Using GPAW with r2SCAN, the lattice parameter a and density were calculated for 8 crystals of space group P-3m1 that contain nitrogen. The table below shows what came out. The mean atomic mass is not a result of the calculations. It follows directly from the chemical formula.

\begin{tabular}{lrrr}
\hline
crystal & a (Å) & mean atomic mass (u) & density (g/cm³) \\
\hline
NbMoN2 & 2.89 & 54.2 & 8.690 \\
Ti4V2CN & 2.94 & 39.9 & 5.072 \\
Ti4Nb2CN & 2.98 & 50.4 & 5.913 \\
Ti4Ta2CN & 2.98 & 72.4 & 8.528 \\
Ti2CrN3 & 2.99 & 31.6 & 5.618 \\
Hf4Nb2CN5 & 3.10 & 81.8 & 11.888 \\
Hf5NbN6 & 3.19 & 89.1 & 12.894 \\
Hf6CN5 & 3.22 & 96.1 & 13.542 \\
\hline
\end{tabular}

There is a tendency in the table: where the density is higher, the lattice parameter a is usually larger as well. It is a tendency, not a strict law, so some crystals may not follow it. We can see an exception when we compare NbMoN2 with Ti2CrN3. NbMoN2 has the higher density (8.690 g/cm³ against 5.618 g/cm³), and yet its lattice parameter a of 2.89 Å is smaller than the 2.99 Å of Ti2CrN3. The crystal with the largest lattice parameter a is Hf6CN5 (3.22 Å), and the one with the smallest lattice parameter a is NbMoN2 (2.89 Å). One point to remember is that some of these crystals exist only on paper. Calculations of this kind do not show whether they can all be made.